Computed density, band gap, effective electron mass and mean nearest-neighbour distance for a set of crystals that contain fluorine

The table below lists the density, band gap, effective electron mass and mean nearest-neighbour distance of 14 crystals that contain fluorine, all calculated with SCAN in GPAW 26.7.0.

```
crystal,structure,density (g/cm³),band gap (eV),electron mass (mₑ),mean nearest-neighbour distance (Å)
LiF,rock salt,2.67,10.067,0.87,2.006
Na3TlF6,Fm-3m,4.10,4.141,0.64,2.312
Na3YF6,Fm-3m,2.85,6.047,0.61,2.314
Na3ScF6,Fm-3m,2.69,6.552,0.60,2.189
Na3InF6,Fm-3m,3.37,5.627,0.58,2.242
Na3GaF6,Fm-3m,3.23,6.350,0.56,2.106
CaF2,fluorite,3.25,7.965,0.56,2.350
K2SiF6,Fm-3m,2.85,8.533,0.56,1.958
KF,rock salt,2.62,6.948,0.54,2.640
Cs2SiF6,Fm-3m,3.88,8.034,0.51,2.035
CsCdF3,cubic perovskite,5.64,3.974,0.42,2.417
K3SF,Pm-3m,2.25,3.143,0.35,2.701
K3SeF,Pm-3m,2.75,2.992,0.31,2.744
K3TeF,Pm-3m,3.06,3.140,0.29,2.832
```

Of all the crystals in the table, LiF has the largest band gap, at 10.067 eV, and K3SeF the smallest band gap, at 2.992 eV. The mean nearest-neighbour distance runs against the band gap here. In most pairs of crystals, the one with the larger band gap has the smaller mean nearest-neighbour distance. Not every pair follows this pattern. Compare KF and Na3TlF6: KF has the larger band gap, 6.948 eV to 4.141 eV, and still its mean nearest-neighbour distance, 2.640 Å, is larger than the 2.312 Å of Na3TlF6. For K3SF 3.143 eV, K3SeF 2.992 eV, K3TeF 3.140 eV, where one element is replaced by the next one down the same group, the band gap changes direction along the way.